Table 1 lists the surface energy, mean nearest-neighbour distance and work function of 6 films that contain tantalum, calculated at the PBEsol level with VASP.

```
crystal        crystal structure    film  surface energy (J/m²)  mean nearest-neighbour distance (Å)  work function (eV)
TaAsP(100)                  C2/m   8.0 Å                   1.61                               2.5076               5.018
TaNbP2(010)                 Imm2   5.0 Å                   3.02                               2.4394               4.661
HfTaC2(110)               P4/mmm   6.8 Å                   1.80                               2.2026               3.377
Ta2VC3(010)                 C2/c   9.3 Å                   3.32                               2.1057               4.263
TaNbN2(11-20)              P-6m2   7.4 Å                   2.90                               2.0922               4.107
Ta3CN2(010)                 Imm2  13.5 Å                   3.79                               2.0543               4.688
```

With few exceptions, the mean nearest-neighbour distance is smaller where the surface energy is higher. One departure from this trend involves TaNbP2(010) and HfTaC2(110): although the surface energy of TaNbP2(010) is higher (3.02 J/m² versus 1.80 J/m²), its mean nearest-neighbour distance, 2.4394 Å, is larger than that of HfTaC2(110), 2.2026 Å. Ta3CN2(010) shows the highest surface energy in the set, 3.79 J/m², and TaAsP(100) the lowest, 1.61 J/m².